Calculated maximum zone-centre phonon frequency without LO shift and mean nearest-neighbour distance for crystals that contain hafnium

The table below lists maximum zone-centre phonon frequency without LO shift and mean nearest-neighbour distance for 9 crystals that contain hafnium, calculated with PET-MAD-S 1.6 in UPET 0.3.1. The mean atomic mass requires no calculation of the kind described here. It is fixed by the formula.

| crystal | max. phonon at Γ, no LO shift (cm⁻¹) | mean atomic mass (u) | mean nearest-neighbour distance (Å) |
|---|---|---|---|
| HfWO5 (I4mm) | 1034.98 | 63 | 1.86 |
| HfNbW4C6 (P3m1) | 677.12 | 90 | 2.19 |
| HfNb5N6 (R32) | 676.35 | 61 | 2.21 |
| Hf2Nb3SiCN3 (Imm2) | 622.41 | 72 | 2.23 |
| Hf2NbCN2 (Imm2) | 610.86 | 82 | 2.24 |
| Hf3Ga2PC4 (R3m) | 770.60 | 75 | 2.26 |
| SrHfN2 (R-3m) | 621.32 | 74 | 2.34 |
| Ba2HfSe4 (I4/mmm) | 219.94 | 110 | 2.78 |
| YZrHf2 (P-6m2) | 154.13 | 134 | 3.18 |

The data indicate that a smaller mean nearest-neighbour distance is usually found alongside a higher maximum zone-centre phonon frequency without LO shift. One departure from this concerns Hf3Ga2PC4 and HfNb5N6. Although the maximum zone-centre phonon frequency without LO shift of Hf3Ga2PC4 is higher, at 770.60 cm⁻¹ against 676.35 cm⁻¹, its mean nearest-neighbour distance is larger, at 2.26 Å against 2.21 Å. The highest maximum zone-centre phonon frequency without LO shift in the table is that of HfWO5, at 1034.98 cm⁻¹, and the lowest is that of YZrHf2, at 154.13 cm⁻¹. The calculations do not establish that every one of these crystals can be produced. Some of them exist only on paper.